Computed band gap on the k-point mesh and net spin moment per atom for crystals that contain lithium

Calculations with PBE+U, carried out in VASP, provide the band gap on the k-point mesh and net spin moment per atom of the 7 crystals that contain lithium listed in the table below. Gaps under 0.1 eV are given as zero.

```json
[
  {"crystal": "Li2VCoF7 (Imma)", "gap on the k-point mesh (eV)": 2.34, "net moment per atom (μB)": 0.09},
  {"crystal": "Li2Ti2VO7 (P2_1/m)", "gap on the k-point mesh (eV)": 1.90, "net moment per atom (μB)": 0.08},
  {"crystal": "Li2Fe2O3 (P4_32_12)", "gap on the k-point mesh (eV)": 1.63, "net moment per atom (μB)": 0.00},
  {"crystal": "LiTl2CoF6 (C2/c)", "gap on the k-point mesh (eV)": 1.33, "net moment per atom (μB)": 0.00},
  {"crystal": "Li2Fe3AsO8 (R-3m)", "gap on the k-point mesh (eV)": 1.21, "net moment per atom (μB)": 0.36},
  {"crystal": "Li2MnP2O8 (C2/c)", "gap on the k-point mesh (eV)": 1.01, "net moment per atom (μB)": 0.23},
  {"crystal": "Li5Ti2Ni5O12 (C2)", "gap on the k-point mesh (eV)": 0.57, "net moment per atom (μB)": 0.04}
]
```

For the crystals considered here, the band gap on the k-point mesh and the net spin moment per atom vary largely independently of each other.